Table of elastic constant C33 and elastic constant C11 for crystals of space group P4/mmm

The table contains 6 crystals of space group P4/mmm. For each crystal it shows the elastic constant C33 and elastic constant C11, calculated with PW91 in VASP.

| crystal | C33 (GPa) | C11 (GPa) |
|---|---|---|
| Cd2AsH | 89.4 | 71 |
| Nb3W | 289.2 | 292 |
| Mg2AsH | 153.9 | 112 |
| NaBi | 47.7 | 73 |
| ScInN2 | 278.1 | 358 |
| SnPbTe2 | 113.1 | 74 |

Among these crystals, the elastic constant C33 ranges from 47.7 GPa for NaBi to 289.2 GPa for Nb3W. In general, the elastic constant C11 is higher where the elastic constant C33 is higher, although there are exceptions. Cd2AsH and NaBi do not follow this tendency. Cd2AsH has the higher elastic constant C33 (89.4 GPa against 47.7 GPa), but its elastic constant C11 is lower (71 GPa against 73 GPa).